Surface energy, electron affinity, ionisation energy and mean nearest-neighbour distance for a set of films that contain sulfur

For 6 films that contain sulfur, the surface energy, electron affinity, ionisation energy and mean nearest-neighbour distance given below were obtained from PBE+D3(BJ) calculations carried out in CP2K 2026.2.

\begin{tabular}{lrrrrrr}
\hline
crystal & crystal structure & film & surface energy (J/m²) & electron affinity (eV) & ionisation energy (eV) & mean nearest-neighbour distance (Å) \\
\hline
AlAgSeS(010) & Cc & 12.5 Å & 0.61 & 4.07 & 5.868 & 2.36 \\
CsGaS2(001) & C2/c & 8.3 Å & 0.51 & 2.68 & 5.246 & 2.55 \\
SrS(001) & rock salt & 9.0 Å & 0.59 & 1.57 & 4.514 & 2.99 \\
ZnCdSeS(11-20) & R3m & 6.1 Å & 0.57 & 3.97 & 5.790 & 2.38 \\
CdS(10-10) & wurtzite & 14.3 Å & 0.52 & 4.53 & 5.905 & 2.51 \\
Zn3SO2(100) & Imm2 & 3.5 Å & 0.68 & 3.61 & 6.229 & 1.96 \\
\hline
\end{tabular}

The surface energy ranges from 0.51 J/m² for CsGaS2(001) to 0.68 J/m² for Zn3SO2(100). Surface energy and mean nearest-neighbour distance are negatively correlated in this set: crystals whose surface energy is higher mostly have a smaller mean nearest-neighbour distance. The trend does not hold for SrS(001) and CdS(10-10). Although the surface energy of SrS(001), 0.59 J/m², is higher than that of CdS(10-10), 0.52 J/m², the mean nearest-neighbour distance of SrS(001) (2.99 Å) is larger than that of CdS(10-10) (2.51 Å).